The table lists the minimum optical phonon frequency and density of 14 crystals of two elements, calculated with LDA in GPAW 26.7.0. Unlike the other columns, the mean atomic mass was not calculated but taken from the formula.

\begin{tabular}{lrrrr}
\hline
crystal & structure & mean atomic mass (u) & min. optical phonon at Γ (cm⁻¹) & density (g/cm³) \\
\hline
BN & Fmm2 & 12.41 & 756.96 & 2.39 \\
VW & Fd-3m & 117.39 & 194.86 & 13.93 \\
SiC & R-3m & 20.05 & 194.08 & 3.10 \\
NbW & Fd-3m & 138.37 & 174.95 & 14.33 \\
WMo & Cmmm & 139.90 & 143.28 & 15.29 \\
CoTe & NiAs type & 93.27 & 106.24 & 9.57 \\
LuAu2 & I4/mmm & 189.64 & 94.29 & 16.72 \\
GeS & R3m & 52.34 & 87.13 & 4.65 \\
InNi & P6/mmm & 86.76 & 76.90 & 8.94 \\
YSn3 & Cu3Au type & 111.26 & 75.77 & 7.63 \\
YAu3 & Cu3Au type & 169.95 & 63.56 & 14.76 \\
SrSi2 & P4\_332 & 47.93 & 62.15 & 3.58 \\
SiGe & P3m1 & 50.36 & 57.30 & 3.99 \\
MoS2 & P6\_3/mmc & 53.36 & 35.83 & 5.24 \\
\hline
\end{tabular}

Across the table, the density spans from 2.39 g/cm³ for BN up to 16.72 g/cm³ for LuAu2. There is a tendency for the mean atomic mass to be higher where the density is higher.

WMo and YAu3 run against this tendency. WMo has the higher density of the two (15.29 g/cm³ against 14.76 g/cm³), yet its mean atomic mass is lower (139.90 u against 169.95 u). Although YAu3 has heavier atoms than WMo, its density is lower. The reason is the volume per atom, which is 19.12 Å³ for YAu3 and 15.19 Å³ for WMo. Density is mean atomic mass over this volume, so the larger volume outweighs the heavier atoms. For the 3 crystals that contain tungsten, the mean density is 14.52 g/cm³. The remaining crystals average 7.32 g/cm³.